Below are the calculated effective electron mass and band gap of 8 crystals of four elements. All values come from LAK calculations in VASP. All calculations start from structures relaxed with PBE. Calculations of this kind cannot tell whether each of these crystals can be prepared, and some of them exist only on paper.

| crystal | electron mass (mₑ) | band gap (eV) |
|---|---|---|
| VCdAgO4 (Pnma) | 0.937 | 2.41 |
| Sr2ZrHfO6 (I4/m) | 0.687 | 4.52 |
| Zr2HfSnO8 (P-4m2) | 0.502 | 3.28 |
| Na2BiSbO4 (P1) | 0.457 | 1.71 |
| Ba2Hf2H3N3 (P-4m2) | 0.423 | 1.90 |
| ScTaSn2O6 (Pmm2) | 0.375 | 2.12 |
| Cd2SiSnN4 (Pc) | 0.174 | 1.20 |
| AlIn3As3P (Pm) | 0.079 | 1.09 |

The band gap ranges from 1.09 eV for AlIn3As3P to 4.52 eV for Sr2ZrHfO6. As a tendency, the band gap is larger for the crystals with a larger effective electron mass.

The tendency fails for Na2BiSbO4 and ScTaSn2O6. Although Na2BiSbO4 has the larger effective electron mass, 0.457 mₑ against 0.375 mₑ, its band gap of 1.71 eV is smaller than the 2.12 eV of ScTaSn2O6. The mean band gap is 3.23 eV for the 3 crystals that contain hafnium and 1.71 eV for all others.